Calculated effective electron mass, effective hole mass and mean nearest-neighbour distance across crystals that contain tellurium

Here we compare 6 crystals that contain tellurium by their effective electron mass, effective hole mass and mean nearest-neighbour distance. Every value comes from an OFR2 calculation in VASP 6.6.1. Some of these crystals exist only on paper, and calculations of this kind do not reveal which of them can be made.

```
crystal,structure,electron mass (mₑ),hole mass (mₑ),mean nearest-neighbour distance (Å)
Bi4TeSO4,Cmmm,0.2,0.5,2.5168
Lu2SnTe,I-42d,0.9,0.5,2.8906
Sr2CaTe3,P-3m1,0.4,0.4,3.2388
Mg2Zn2CdTe5,I-4m2,0.1,0.3,2.6952
Cd4TeSeS2,Cm,0.1,0.3,2.5852
Cd4Te2SeS,Cm,0.1,0.3,2.6345
```

On average, the effective electron mass comes to 0.1 mₑ for the 3 crystals that contain cadmium and to 0.5 mₑ for the rest. Crystals with a larger effective hole mass mostly have a larger effective electron mass as well. Compare Bi4TeSO4 with Sr2CaTe3. The effective hole mass is larger for Bi4TeSO4, 0.5 mₑ against 0.4 mₑ, and still the effective electron mass of Bi4TeSO4 is smaller: 0.2 mₑ against 0.4 mₑ.